For this exercise, the Fermi velocity and lattice parameter a of 11 crystals with the bcc structure were calculated with r2SCAN+SOC, using the unnamed code, and collected in the table below.

```
crystal,mean Fermi velocity (×10⁵ m/s),a (Å)
Bi,11.5,4.000
Na,11.2,4.224
K,9.1,5.344
Rb,8.2,5.740
Mo,8.2,3.154
W,8.1,3.169
Cs,6.1,6.265
Ta,5.9,3.305
Nb,5.8,3.302
Ra,3.6,5.249
Ti,3.0,3.251
```

Sorting the crystals by lattice parameter a left their Fermi velocity values in no recognisable order. The lattice parameter a was largest for Cs and smallest for Mo, with values of 6.265 Å and 3.154 Å.